The table below lists the elastic constant C13, bulk modulus, mean nearest-neighbour distance and Young's modulus of 15 crystals that contain nitrogen, all of which were calculated with PET-OMAD-S in UPET 0.3.1.

```
crystal     structure  C13 (GPa)  bulk modulus (GPa)  mean nearest-neighbour distance (Å)  Young's modulus (GPa)
Ta2WMoN4         P3m1        186              337.90                               2.1658                    548
TaNb3N4         P-6m2        156              301.56                               2.2063                    477
Ta2NbCN2        P-6m2        169              294.77                               2.2174                    437
HfTaV2N4         P3m1        175              294.09                               2.1085                    397
ZrHfTi2N4         R3m        184              253.33                               2.1676                    372
YAl4N5           I4/m        137              234.75                               1.9805                    360
Sc2AlIn2N5        R3m         89              191.97                               2.2121                    299
TiSnN2           R-3m         87              162.15                               2.2082                    196
InAlN2            R3m         90              158.57                               1.9535                    188
Ga3In5N8          P-4        123              146.84                               2.0215                    166
YAlN2             R3m         91              132.65                               1.9901                    111
Ga7P3N4           R3m         67              116.01                               2.0598                    146
GaInSb2N4         R3m         94               91.14                               2.1044                     32
Ga3As2N          P3m1         47               81.83                               2.2019                     95
GaCN2        P6_3/mmc         34               73.08                               1.4847                    138
```

The bulk modulus ranges from 73.08 GPa for GaCN2, which has the lowest bulk modulus, up to 337.90 GPa for Ta2WMoN4, which has the highest bulk modulus. In most cases, the crystals with a higher Young's modulus are also the ones whose bulk modulus is higher, so the two properties tend to rise together. One exception can be seen when comparing GaCN2 with GaInSb2N4. Although GaCN2 has the higher Young's modulus (138 GPa against 32 GPa), its bulk modulus of 73.08 GPa is lower than that of GaInSb2N4, which is 91.14 GPa. The 4 crystals that contain tantalum have a mean bulk modulus of 307.08 GPa, compared with 149.30 GPa for the rest.